# The band gap and effective hole mass of crystals that contain molybdenum

For 7 crystals that contain molybdenum, the band gap and effective hole mass were computed with rev-vdW-DF2 in CP2K, and the results appear in the table. The structures used here had first been relaxed with r2SCAN+D3(BJ). Unlike the other columns, the mean atomic mass required no calculation beyond the formula.

| crystal | mean atomic mass (u) | band gap (eV) | hole mass (mₑ) |
|---|---|---|---|
| MoTeSe (P6_3mc) | 100.8 | 0.656 | 1.1 |
| WMo2Se6 (Cm) | 94.4 | 0.886 | 0.9 |
| WMoSe3S (Pm) | 91.5 | 0.855 | 0.9 |
| Mo3TeSe5 (Cm) | 90.0 | 0.820 | 1.0 |
| WMo3Te2S6 (Imm2) | 76.6 | 0.315 | 2.5 |
| Mo2TeS3 (Cm) | 69.3 | 0.682 | 1.0 |
| WMo3Se2S6 (Imm2) | 68.5 | 0.695 | 0.8 |

The effective hole mass and the band gap tended to move in opposite directions in this table. The tendency did not hold for WMo2Se6 and WMo3Se2S6. Although WMo2Se6 had the larger effective hole mass, 0.9 mₑ against 0.8 mₑ, its band gap was larger (0.886 eV against 0.695 eV). The 4 crystals that contain tellurium had a mean effective hole mass of 1.4 mₑ, the rest one of 0.9 mₑ. At one end of the range was WMo3Te2S6, with an effective hole mass of 2.5 mₑ. At the other was WMo3Se2S6, with 0.8 mₑ. Not all of these crystals were necessarily makeable, and calculations like these could not tell. Some existed only on paper.